## Computed values for crystals of space group R3m: transverse speed of sound, longitudinal speed of sound, estimated Vickers hardness and elastic constant C12

This table lists the transverse speed of sound, longitudinal speed of sound, estimated Vickers hardness and elastic constant C12 of 8 crystals of space group R3m. All values were calculated with PET-MAD-S 1.6 in UPET.

| crystal | transverse speed of sound (km/s) | longitudinal speed of sound (km/s) | estimated Vickers hardness (GPa) | C12 (GPa) |
|---|---|---|---|---|
| GaB6Sb2As5 | 3.94 | 6.37 | 13 | 49.1 |
| Si9Ge5 | 3.80 | 6.53 | 8 | 48.5 |
| Al7As5P2 | 3.53 | 6.15 | 6 | 43.0 |
| In5As2P3 | 2.32 | 4.39 | 4 | 42.9 |
| Al3In2As3P2 | 2.93 | 5.25 | 5 | 42.8 |
| Al5As4P | 3.45 | 6.02 | 6 | 42.6 |
| Ga4InAs4N | 2.75 | 4.80 | 6 | 42.2 |
| AlGa4Sb5 | 2.31 | 4.06 | 4 | 30.6 |

Which crystal has the highest elastic constant C12? It is GaB6Sb2As5, at 49.1 GPa. The lowest belongs to AlGa4Sb5, at 30.6 GPa. The transverse speed of sound and the elastic constant C12 tend to rise together in this table. A crystal with a higher transverse speed of sound will most often have a higher elastic constant C12. A few may break the pattern. Here is a case that breaks the rule. Al5As4P has a transverse speed of sound of 3.45 km/s, In5As2P3 one of 2.32 km/s. So the transverse speed of sound is higher for Al5As4P. Its elastic constant C12 is 42.6 GPa, though, and that is lower than 42.9 GPa for In5As2P3. Compare In5As2P3 and AlGa4Sb5. Their transverse speed of sound is nearly the same: 2.32 km/s and 2.31 km/s. Their elastic constant C12 is clearly not: 42.9 GPa and 30.6 GPa.